**Crystals of space group I4/mmm that contain nitrogen: longitudinal speed of sound and lattice parameter a**

Below are longitudinal speed of sound and lattice parameter a of 9 crystals of space group I4/mmm that contain nitrogen. All values were calculated in UPET with PET-MAD-S 1.6.

```
crystal   longitudinal speed of sound (km/s)   a (Å)
Sc2AlN3                                10.14  3.1033
Sc2GaN3                                 8.73  3.1368
Sc2InN3                                 7.92  3.2145
Sc3In2N5                                7.71  3.2222
TiNb2CN2                                7.64  3.0994
HfTi2CN2                                7.60  3.1250
Nb4CN2                                  6.81  4.4164
Zr2TaC2N                                6.79  3.2667
Hf4CN2                                  5.41  4.5465
```

The longitudinal speed of sound is highest for Sc2AlN3 (10.14 km/s) and lowest for Hf4CN2 (5.41 km/s). Crystals with a higher longitudinal speed of sound mostly have a smaller lattice parameter a. Compared with TiNb2CN2, Sc2GaN3 has the higher longitudinal speed of sound (8.73 km/s against 7.64 km/s), yet its lattice parameter a of 3.1368 Å is larger than the 3.0994 Å of TiNb2CN2. Likewise, Sc2InN3 has a higher longitudinal speed of sound than HfTi2CN2 (7.92 km/s against 7.60 km/s), and its lattice parameter a (3.2145 Å) is nonetheless larger than that of HfTi2CN2 (3.1250 Å). With only one element changing down its group, the longitudinal speed of sound decreases throughout: Sc2AlN3 10.14 km/s, Sc2GaN3 8.73 km/s, Sc2InN3 7.92 km/s.